**Density, volume per atom and maximum atomic spin moment of crystals that contain ruthenium**

Each row of the table belongs to one of 14 crystals that contain ruthenium and shows its density, volume per atom and maximum atomic spin moment, as VASP 6.6.1 calculates them with PBE.

```
crystal    structure  density (g/cm³)  volume per atom (Å³)  max. spin moment of an atom (μB)
TiIrRu2O8       Pmmm              7.3                10.779                             0.103
Ti2AlRuO6         R3              5.2                10.162                             0.471
Nb2IrRuO8       Cmmm              7.3                11.471                             0.619
Hf2RuSiN4       Pmmm             10.5                10.678                             0.634
La2AlRuO6        R-3              7.0                11.905                             0.719
RuBC           P-6m2              7.6                 9.016                             0.834
Co2IrRu       P4/mmm             13.8                12.408                             0.869
HfRuSn2O6       C2/m              7.7                13.155                             1.303
Ca2HfRuO6       C2/m              6.1                12.398                             1.411
Co2AgRu         P3m1             10.1                13.427                             1.738
LiLa2RuO6     P2_1/c              6.3                12.620                             1.910
Fe3Ru3S8        R-3m              5.3                16.152                             1.996
VFeRu2       Heusler              9.6                13.368                             3.018
Sr2FeRuO6      Fm-3m              5.8                12.274                             3.448
```

The smallest volume per atom belongs to RuBC (9.016 Å³), the largest volume per atom to Fe3Ru3S8 (16.152 Å³). When we move to crystals whose maximum atomic spin moment is larger, the volume per atom mostly becomes larger too.

The tendency does not hold for Sr2FeRuO6 and HfRuSn2O6. Although Sr2FeRuO6 has a larger maximum atomic spin moment (3.448 μB against 1.303 μB), its volume per atom is smaller than that of HfRuSn2O6 (12.274 Å³ against 13.155 Å³). The 3 crystals that contain iron have a mean volume per atom of 13.931 Å³, the others a mean of 11.638 Å³. Volumes from PBE usually come out slightly larger than measured ones, which makes the densities slightly too low.